Listed below are 18 crystals that contain hafnium together with their density and density of states near the Fermi level. These values were obtained from calculations with PBEsol performed in Quantum ESPRESSO.

\begin{tabular}{lrrr}
\hline
crystal & structure & density (g/cm³) & DOS within 0.2 eV of the Fermi level (states/eV per atom) \\
\hline
HfPd & CsCl type & 13.37 & 0.88 \\
HfTi5Si4 & P4/m & 5.77 & 0.77 \\
Hf3N2 & R3m & 13.74 & 0.60 \\
HfSi4Ge4C & R3m & 5.25 & 0.50 \\
HfPt & Cmcm & 17.02 & 0.46 \\
Hf2MoN3 & P-3m1 & 12.61 & 0.44 \\
Hf2NbMoN4 & P-6m2 & 11.65 & 0.43 \\
HfNb2VC4 & R3m & 8.96 & 0.40 \\
Hf2VCN2 & P3m1 & 11.63 & 0.39 \\
HfTiCrN3 & P3m1 & 9.12 & 0.37 \\
Hf2VWC4 & C2/m & 12.33 & 0.36 \\
ZrHfTaN3 & P3m1 & 12.21 & 0.36 \\
Hf3TiN4 & Pmmm & 12.14 & 0.34 \\
Zr3Hf2N5 & I4/mmm & 10.01 & 0.32 \\
Zr2HfCN2 & P3m1 & 9.27 & 0.28 \\
Hf3CN2 & P-3m1 & 13.63 & 0.26 \\
Hf4WC5 & R-3m & 13.51 & 0.20 \\
HfMoN2 & Pmm2 & 11.77 & 0.09 \\
\hline
\end{tabular}

- The density did not follow the density of states near the Fermi level in any recognizable way among these crystals.
- The 3 crystals that contain titanium had a mean density of 9.01 g/cm³, against 11.80 g/cm³ for the others.
- The density ranged from 5.25 g/cm³ for HfSi4Ge4C to 17.02 g/cm³ for HfPt.